Point defects in crystals that contain indium: outward shift of the neighbours and maximum shift of a host atom

The following 14 point defects in crystals that contain indium were calculated with PBE in VASP, and the table gives their outward shift of the neighbours and maximum shift of a host atom.

```
crystal,crystal structure,defect,mean outward shift of neighbours (Å),max. shift of a host atom (Å)
InAs,zinc blende,"As-on-In antisite, cell of 32 atoms",-0.030,0.03
Al4GaInN6,Cm,"N vacancy (site 3 of 6), cell of 35 atoms",-0.016,0.07
Ga2InN3,P3m1,"In vacancy (site 1 of 2), cell of 35 atoms",0.071,0.09
GaIn3P4,Cm,"Ga-on-P antisite (site 2 of 4), cell of 32 atoms",0.070,0.12
AlGaIn2S6,R3,"Ga-on-In antisite (site 1 of 2), cell of 30 atoms",-0.102,0.13
GaInSbP,P3m1,"Sb-on-In antisite (site 1 of 3), cell of 36 atoms",0.119,0.16
AlGa3In4N8,P-4,"N vacancy (next to 1 Ga and 3 In), cell of 31 atoms",-0.027,0.22
InNi3Bi,P-6m2,"In vacancy, cell of 29 atoms",0.095,0.25
NaIn2,P6/mmm,"Na vacancy, cell of 35 atoms",-0.077,0.26
ZnIn4CdO8,F-43m,"O vacancy (next to 3 In and 1 Zn), cell of 27 atoms",0.094,0.50
Ga4InP5,Imm2,"P vacancy (next to 2 Ga and 2 In), cell of 29 atoms",-0.218,0.52
InBSbP,R3m,"B vacancy, cell of 27 atoms",-0.738,0.74
GaIn2As3,P3m1,"As vacancy (next to 3 Ga and 1 In), cell of 23 atoms",-0.063,0.77
InCuSn2O6,R3,"In vacancy, cell of 39 atoms",0.125,1.17
```

The outward shift of the neighbours and the maximum shift of a host atom show no consistent trend with respect to each other here.